We consider 13 crystals of space group R-3m. Their band gap, minimum optical phonon frequency, density and maximum zone-centre phonon frequency without LO shift were computed in CP2K at the PBE+D3(BJ) level and are listed below.

| crystal | band gap (eV) | min. optical phonon at Γ (cm⁻¹) | density (g/cm³) | max. phonon at Γ, no LO shift (cm⁻¹) |
|---|---|---|---|---|
| LiGaO2 | 3.783 | 218.70 | 5.02 | 563.44 |
| LaCuO2 | 2.630 | 108.62 | 5.33 | 635.56 |
| LiBiO2 | 1.131 | -132.96 | 7.62 | 411.93 |
| Sb2Te3 | 0.000 | 53.19 | 6.49 | 167.22 |
| LiSbO2 | 0.624 | -160.39 | 5.25 | 417.01 |
| InAgS2 | 0.000 | 71.93 | 6.06 | 262.88 |
| Ca2Hg3Sn | 0.000 | -39.39 | 8.55 | 164.89 |
| AgSbS2 | 0.000 | 78.60 | 5.85 | 250.40 |
| LiInO2 | 2.190 | 131.18 | 5.75 | 478.16 |
| AgBiS2 | 0.351 | 73.40 | 7.26 | 251.05 |
| LiAsO2 | 1.082 | -189.71 | 4.47 | 472.85 |
| Ca2Hg3Si | 0.000 | -28.94 | 8.47 | 234.25 |
| AgAsS2 | 0.191 | 78.17 | 5.54 | 269.26 |

An inverse trend is visible. Crystals with a higher density mostly show a lower maximum zone-centre phonon frequency without LO shift. LiBiO2 is an exception. Its density is higher than that of AgSbS2 (7.62 g/cm³ against 5.85 g/cm³). Yet its maximum zone-centre phonon frequency without LO shift, 411.93 cm⁻¹, is higher than that of AgSbS2, 250.40 cm⁻¹. Compare AgSbS2 and LiInO2. Their density is nearly the same, 5.85 g/cm³ and 5.75 g/cm³. Their maximum zone-centre phonon frequency without LO shift, however, differs clearly: 250.40 cm⁻¹ and 478.16 cm⁻¹.

The table reports imaginary phonon frequencies as negative numbers. A structure with an imaginary frequency is not stable in this form.